Crystals of space group P3m1, calculated density, effective hole mass, mean nearest-neighbour distance and effective electron mass

The table lists the density, effective hole mass, mean nearest-neighbour distance and effective electron mass of 8 crystals of space group P3m1, calculated with PBE in VASP.

```
crystal      density (g/cm³)  hole mass (mₑ)  mean nearest-neighbour distance (Å)  electron mass (mₑ)
AlGa2In3P6              4.08           0.224                                2.454               0.090
MgCdTe2                 4.60           0.299                                2.833               0.113
Sc3In3B2N8              4.84           0.478                                1.924               0.195
Mg6SeS5                 2.25           0.730                                2.473               0.250
AlInBN3                 5.00           0.570                                1.775               0.256
In2Ag4BrCl5             3.92           1.087                                2.723               0.401
ZnPbS2                  5.18           0.615                                2.488               0.447
MgBe3O4                 2.89           1.701                                1.666               0.660
```

MgBe3O4 shows the largest effective electron mass, 0.660 mₑ, while AlGa2In3P6 shows the smallest effective electron mass, 0.090 mₑ. As a rule, though with exceptions, the crystals with a larger effective hole mass also have a larger effective electron mass. The tendency does not hold for Mg6SeS5 and AlInBN3. The effective hole mass of Mg6SeS5 is larger, 0.730 mₑ against 0.570 mₑ, but its effective electron mass, 0.250 mₑ, is smaller than that of AlInBN3, 0.256 mₑ.